# Change in volume per atom and distance to the site's neighbours for point defects in crystals that contain gallium

This section collects change in volume per atom and distance to the site's neighbours for 11 point defects in crystals that contain gallium. All values are my own PET-OMat-S results from UPET.

```
crystal      crystal structure                      defect  change in volume (%)  mean distance to neighbours (Å)
Al6Ga                     R-3m  Fe-doped, cell of 28 atoms                  -2.5                           2.7757
Al4GaSb2As3                R3m  Be-doped, cell of 30 atoms                  -2.0                           2.4011
Zn3GaInO6                  R3m  Ge-doped, cell of 44 atoms                  -1.3                           2.0107
Al2Ga2InAs5               Imm2  Fe-doped, cell of 30 atoms                  -0.6                           2.4162
GaIn2Sb3                 I-4m2  Si-doped, cell of 30 atoms                   0.1                           2.6715
Cr2GaC                P6_3/mmc                       25% N                   0.3                           1.9482
GaN                   wurtzite  Mg-doped, cell of 36 atoms                   0.7                           2.0560
GaSb                  wurtzite                    12.5% Ge                   1.4                           2.7415
Ga4PN3                    P3m1  Cd-doped, cell of 32 atoms                   2.0                           2.2231
GaAlAs2                    R3m                      25% Sn                   4.2                           2.7371
TaGaO4                    P2/c  Se-doped, cell of 24 atoms                   6.6                           2.4211
```

The change in volume per atom and the distance to the site's neighbours do not follow each other in any clear way here. Se-doped TaGaO4 has the largest change in volume per atom in the table, at 6.6 %, and Fe-doped Al6Ga the smallest, at -2.5 %.